**Calculated elastic constant C33 and Debye temperature of crystals of two elements**

The following table contains the elastic constant C33 and Debye temperature of 10 crystals of two elements. None of the values are measured. They were obtained from calculations with MACE-MPA-0 in MACE.

| crystal | C33 (GPa) | elastic Debye temperature (K) |
|---|---|---|
| Pd4Mo (I4/m) | 258 | 354 |
| CoRh (WC type) | 406 | 473 |
| NaSb (P4/mmm) | 66 | 211 |
| NbAl (P4/mmm) | 243 | 362 |
| PtRh2 (R32) | 329 | 321 |
| Ge3Sb4 (P31c) | 49 | 118 |
| NaPb (P4/mmm) | 28 | 145 |
| CoPt (P4/mmm) | 308 | 374 |
| Ti5Cu3 (P4/mmm) | 170 | 377 |
| Zr8O13 (R-3) | 191 | 330 |

The highest Debye temperature in the table belongs to CoRh (473 K), while Ge3Sb4 has the lowest (118 K). The Debye temperature and the elastic constant C33 tend to rise together: most crystals with a higher Debye temperature also have a higher elastic constant C33. Not every pair follows this rule. With 377 K against 321 K, Ti5Cu3 has a higher Debye temperature than PtRh2, but its elastic constant C33 is lower: 170 GPa compared with 329 GPa.